**Minimum direct gaps across crystals of space group P3m1**

Table entries give the minimum direct gaps for 6 crystals of space group P3m1. These values come from PBEsol+SOC calculations carried out in VASP 6.6.1. Before these calculations, all structures were relaxed with PBE. The mean atomic mass is determined by the formula and does not depend on the calculations.

```
crystal    mean atomic mass (u)  minimum direct gap (eV)
Mg2SeS                    39.91                      2.5
Zn2SeS                    60.45                      1.2
AlGa2AsP2                 50.55                      1.1
Pb2SeS                   131.36                      0.5
AlInAsP                   61.92                      0.5
Cd2SeS                    83.96                      0.5
```

The table shows a tendency for the minimum direct gap to decrease as the mean atomic mass increases. The tendency does not hold for Zn2SeS and AlGa2AsP2: Zn2SeS has the higher mean atomic mass, 60.45 u against 50.55 u, but a larger minimum direct gap, 1.2 eV against 1.1 eV.